In this example, UPET 0.3.1 and PET-OMat-S were used to calculate the defect formation energy, maximum shift of a host atom and outward shift of the neighbours for 16 point defects in crystals that contain lead, and the results are collected in the table below.

```
crystal     crystal structure                                                                      defect  defect formation energy (eV)  max. shift of a host atom (Å)  mean outward shift of neighbours (Å)
Pb4TeSeS2                 R3m  S-on-Se antisite, −2% biaxial strain in the (0001) plane, cell of 32 atoms                         0.035                          0.119                                -0.054
TaPbS2               P6_3/mmc                                          Pb-on-S antisite, cell of 32 atoms                         3.509                          1.176                                 0.129
PbSnS2                   Amm2                                          S-on-Pb antisite, cell of 24 atoms                         2.551                          0.156                                 0.039
ZrHf2MoPb2               Immm                                         Pb-on-Hf antisite, cell of 36 atoms                         1.422                          0.147                                 0.083
Ge11Pb                   P3m1                                 Ge vacancy (site 3 of 11), cell of 47 atoms                         0.085                          2.391                                -0.622
HgPbS2                    R3m                                         Hg-on-Pb antisite, cell of 28 atoms                         0.817                          0.428                                 0.078
Pb3SeS2                  C2/m                                   S vacancy (site 1 of 3), cell of 35 atoms                         2.242                          0.164                                 0.033
GePb              zinc blende                                         Ge-on-Pb antisite, cell of 32 atoms                        -0.725                          0.220                                -0.220
InPt5Pb                P4/mmm                                                Pb vacancy, cell of 27 atoms                         3.197                          0.059                                -0.047
CdSnPbTe3                P3m1                 Sn-on-Te antisite (next to 3 Pb and 3 Sn), cell of 24 atoms                         1.589                          0.106                                -0.096
Zr5CdPb3             P6_3/mcm                                                Cd vacancy, cell of 35 atoms                         0.570                          0.126                                -0.097
Li2GePbS4               I-42m                                                Pb vacancy, cell of 31 atoms                         3.464                          0.181                                 0.101
YMgAuPb                 I-4m2  Au-on-Pb antisite, −1% biaxial strain in the (001) plane, cell of 32 atoms                        -1.161                          0.141                                -0.134
Sn4PbTe5               I4/mmm                                  Sn vacancy (site 2 of 2), cell of 29 atoms                         0.874                          0.163                                 0.052
Al2SnPbO6                  R3                                  Al vacancy (site 2 of 2), cell of 39 atoms                         6.759                          0.406                                 0.235
Au2Pb             cubic Laves                                                Pb vacancy, cell of 23 atoms                         0.585                          0.262                                -0.060
```

As a general pattern, the outward shift of the neighbours tends to be larger where the defect formation energy is higher. Some crystals may not follow it. Not every pair follows it. Compare the Pb vacancy in InPt5Pb and the Pb-on-Hf antisite in ZrHf2MoPb2: the defect formation energy of the Pb vacancy in InPt5Pb is 3.197 eV, that of the Pb-on-Hf antisite in ZrHf2MoPb2 is 1.422 eV, but for the outward shift of the neighbours we find -0.047 Å for the Pb vacancy in InPt5Pb and 0.083 Å for the Pb-on-Hf antisite in ZrHf2MoPb2, so the outward shift of the neighbours of the Pb vacancy in InPt5Pb is smaller. For a further exception, take the S vacancy in Pb3SeS2 and the Hg-on-Pb antisite in HgPbS2. You would expect the S vacancy in Pb3SeS2, with the higher defect formation energy of 2.242 eV against 0.817 eV, to follow the trend. Its outward shift of the neighbours, however, is smaller: 0.033 Å for the S vacancy in Pb3SeS2 compared with 0.078 Å for the Hg-on-Pb antisite in HgPbS2. Among these crystals, the Al vacancy in Al2SnPbO6 has the highest defect formation energy (6.759 eV). The lowest value, -1.161 eV, is found for the Au-on-Pb antisite in YMgAuPb.

Keep in mind that the defects are neutral and that their energies are given for exchange of atoms with the pure elements.